Crystals of three elements and their effective electron mass and minimum direct gap

The table lists effective electron mass and minimum direct gap for 8 crystals of three elements. All values were calculated with PBE in ABINIT. Geometries come from a prior relaxation with r2SCAN.

| crystal | structure | electron mass (mₑ) | minimum direct gap (eV) |
|---|---|---|---|
| CaCN2 | R-3m | 0.62 | 4.354 |
| NaCoO2 | R-3m | 1.12 | 0.892 |
| CaTiO3 | cubic perovskite | 0.55 | 2.409 |
| B2PN | P-4m2 | 0.30 | 0.524 |
| Mg2TeS | P4/mmm | 0.26 | 1.248 |
| CdZnS2 | R3m | 0.15 | 1.317 |
| CaHfO3 | cubic perovskite | 0.52 | 4.055 |
| CaSnO3 | cubic perovskite | 0.22 | 2.793 |

The minimum direct gap and the effective electron mass of these crystals vary independently, as far as the table shows.